The band gaps in this table belong to 13 crystals of space group Pmm2 that contain sulfur and result from calculations with LAK in VASP 6.6.1. A separate PBEsol relaxation fixed the crystal structures before this step. Note the difference in origin: the calculations give the other values, while the formula gives the mean atomic mass.

```
crystal       mean atomic mass (u)  band gap (eV)
PbSnS2                       97.51            0.0
VCuSeS                       56.38            0.0
Sn4TeSe2S                    99.06            0.0
LiBTeS                       44.35            0.0
ZnSnS2                       62.05            0.0
SrSnS2                       67.61            0.5
Cd4Te2SeS                   101.98            1.2
MgCd3Te2SeS                  90.97            1.5
Mg3HgTe3S                    86.05            1.8
Mg2Cd2Te2SeS                 79.96            1.9
Mg3CdTe2SeS                  68.94            2.3
MgCdSeS                      61.94            2.6
Mg4Te2SeS                    57.93            2.6
```

SrSnS2 and Mg3CdTe2SeS have nearly the same mean atomic mass (67.61 u and 68.94 u) but clearly different band gaps: 0.5 eV and 2.3 eV. The mean atomic mass and the band gap show no clear relation in this table. The mean band gap is 2.1 eV for the 6 crystals that contain magnesium and 0.2 eV for the rest.